# A table of maximum gap near the Fermi level, maximum atomic spin moment and maximum atomic orbital moment for point defects in crystals that contain oxygen

This table gives calculated values of maximum gap near the Fermi level, maximum atomic spin moment and maximum atomic orbital moment for 7 point defects in crystals that contain oxygen. The calculations were done with r2SCAN+SOC in VASP 6.6.1. The crystal structures used here had already been relaxed with r2SCAN, which is a different method.

\begin{tabular}{lrrrrr}
\hline
crystal & crystal structure & defect & max. gap near the Fermi level (eV) & max. spin moment of an atom (μB) & max. orbital moment of an atom (μB) \\
\hline
LaAlO3 & R-3c & 25\% Ni & 1.4 & 1.0 & 0.04 \\
Ta2O5 & Cmmm & 25\% Mo & 1.2 & 0.8 & 0.07 \\
ScTaO4 & P2/c & Mo-doped, cell of 24 atoms & 2.5 & 0.8 & 0.05 \\
LiNbO3 & R3c & Ca-doped, cell of 40 atoms & 2.3 & 0.7 & 0.00 \\
NbPO5 & P4/nmm & Sn-doped, cell of 28 atoms & 3.5 & 0.6 & 0.17 \\
Mg2SiO4 & Cmc2\_1 & B-doped, cell of 42 atoms & 4.1 & 0.5 & 0.00 \\
BeO & wurtzite & 6.25\% P & 4.3 & 0.4 & 0.00 \\
\hline
\end{tabular}

The maximum atomic spin moment ranges from 0.4 μB for BeO with 6.25% P up to 1.0 μB for LaAlO3 with 25% Ni. In most cases, a crystal whose maximum atomic spin moment is larger has a smaller maximum gap near the Fermi level. Compared with Ta2O5 with 25% Mo, LaAlO3 with 25% Ni has the larger maximum atomic spin moment (1.0 μB against 0.8 μB), yet its maximum gap near the Fermi level of 1.4 eV is larger than the 1.2 eV of Ta2O5 with 25% Mo.